# Calculated band gap and effective electron mass for crystals that contain hydrogen

For 6 crystals that contain hydrogen, band gap and effective electron mass were calculated with TASK in VASP 6.6.1 and are given in the table. The crystal structures had been relaxed with rVV10 beforehand.

| crystal | band gap (eV) | electron mass (mₑ) |
|---|---|---|
| TeH4CN2 (P2_12_12) | 2.934 | 1.220 |
| H3CBr (P2_1/c) | 5.648 | 1.335 |
| H4CN2O (P2_12_12) | 6.734 | 3.567 |
| H4SeCN2 (P2_12_12) | 3.664 | 1.668 |
| H3CF (P2_1/c) | 9.446 | 1.245 |
| H4CSN2 (P2_12_12) | 4.098 | 1.561 |

The band gap and the effective electron mass did not follow each other in any clear way here. Of the crystals listed, H4CN2O had the largest effective electron mass, 3.567 mₑ, and TeH4CN2 the smallest effective electron mass, 1.220 mₑ.